For 8 crystals of space group I-42m that contain phosphorus, the table gives the elastic constant C44, Debye temperature and elastic constant C33 as calculated in MACE at the MACE-MPA-0 level.

```
crystal  C44 (GPa)  elastic Debye temperature (K)  C33 (GPa)
Al4AsP3         60                         481.06      128.9
Al4As3P         52                         400.08      121.8
Re3P           100                         332.67      430.3
Cu2PS4          28                         282.24       57.0
KNa2PS4         10                         246.11       28.3
In4SbP3         33                         241.55       78.9
KAg2PS4         13                         208.82       29.1
Cu3PTe4         19                         188.05       66.1
```

Of all entries, Re3P has the highest elastic constant C44 (100 GPa) and KNa2PS4 the lowest elastic constant C44 (10 GPa). Compared pair by pair, the crystal whose elastic constant C33 is higher usually has the higher elastic constant C44 too. Cu3PTe4 and Cu2PS4 go against this tendency. Cu3PTe4 has the higher elastic constant C33 (66.1 GPa against 57.0 GPa), yet its elastic constant C44 is lower: 19 GPa against 28 GPa.